Results for nitrogen vacancies: outward shift of the neighbours and maximum shift of a host atom

The values in this table were calculated, not taken from elsewhere: outward shift of the neighbours and maximum shift of a host atom for 13 nitrogen vacancies, from PET-OMat-S runs in UPET 0.3.1.

```
crystal    crystal structure                                                                                         defect  mean outward shift of neighbours (Å)  max. shift of a host atom (Å)
InAlN2                  P3m1  N vacancy (next to 1 Al and 3 In), +1.6% biaxial strain in the (0001) plane, cell of 35 atoms                                  -0.1                           0.24
Sc4InN5                 C2/m                                            N vacancy (next to 1 In and 5 Sc), cell of 29 atoms                                   0.0                           0.29
Ti2N                P4_2/mnm                                                                    N vacancy, cell of 23 atoms                                   0.0                           0.05
SiGe5N8                   Pm                                                      N vacancy (site 4 of 8), cell of 27 atoms                                  -0.1                           0.11
Al3InN4                 P3m1                                                      N vacancy (site 1 of 8), cell of 47 atoms                                   0.0                           0.26
TaMoN2              P6_3/mmc                                                                    N vacancy, cell of 31 atoms                                   0.0                           0.04
WN                  wurtzite                                                                    N vacancy, cell of 35 atoms                                  -0.1                           0.15
ScInN2                  P3m1    N vacancy (next to 1 In and 3 Sc), −1% biaxial strain in the (0001) plane, cell of 35 atoms                                   0.0                           0.26
Sc5InN6                 P2/m                                                      N vacancy (site 4 of 4), cell of 23 atoms                                   0.1                           0.07
ScAlN2                  R-3m                                                                    N vacancy, cell of 27 atoms                                   0.0                           0.06
ZnSnN2                   R3m                                            N vacancy (next to 1 Sn and 3 Zn), cell of 27 atoms                                   0.2                           0.37
ZnAl6SnN8                 Pm                                                      N vacancy (site 3 of 6), cell of 31 atoms                                   0.0                           0.28
SiGeN2O                   Cm                                            N vacancy (next to 1 Ge and 2 Si), cell of 29 atoms                                   0.0                           0.27
```

The outward shift of the neighbours did not follow the maximum shift of a host atom in any clear way here. The smallest maximum shift of a host atom belonged to the N vacancy in TaMoN2 (0.04 Å) and the largest maximum shift of a host atom to the N vacancy in ZnSnN2 (0.37 Å).